This brief covers 13 crystals of space group Amm2. Their mean nearest-neighbour distance and density of states near the Fermi level were calculated with vdW-DF-C09, run in SIESTA. Unlike the other columns, the mean atomic mass comes from the formula alone.

```
crystal     mean nearest-neighbour distance (Å)  DOS within 0.2 eV of the Fermi level (states/eV per atom)  mean atomic mass (u)
Y3Sc3FeSb2                               2.8553                                                        1.0                 77.88
La2Mg3Cd5                                2.8891                                                        0.7                 91.28
LaHfPt2                                  2.8526                                                        0.6                176.89
Y2Mg3Cd5                                 2.8165                                                        0.5                 81.28
CdNiO4                                   1.9497                                                        0.5                 39.18
VMoO5                                    1.8566                                                        0.4                 32.41
HfTi3CN3                                 2.1335                                                        0.4                 47.02
In2Cu3Ge                                 2.6365                                                        0.3                 82.15
NbMoO5                                   1.8995                                                        0.3                 38.41
In2Cu3Bi                                 2.6526                                                        0.3                104.88
In2Cu3Sb                                 2.6540                                                        0.3                 90.34
WMoO5                                    1.9009                                                        0.3                 51.40
In2Cu3Ag                                 2.6604                                                        0.2                 88.02
```

La2Mg3Cd5 has the largest mean nearest-neighbour distance (2.8891 Å), while VMoO5 has the smallest mean nearest-neighbour distance (1.8566 Å). The mean nearest-neighbour distance and the mean atomic mass broadly move together: crystals with a larger mean nearest-neighbour distance generally have a higher mean atomic mass. Y3Sc3FeSb2 and In2Cu3Bi run against this: Y3Sc3FeSb2 has the larger mean nearest-neighbour distance (2.8553 Å against 2.6526 Å), yet its mean atomic mass is lower, 77.88 u against 104.88 u. The mean nearest-neighbour distance is almost equal for La2Mg3Cd5 and LaHfPt2, at 2.8891 Å and 2.8526 Å, yet their mean atomic mass differs clearly, 91.28 u against 176.89 u.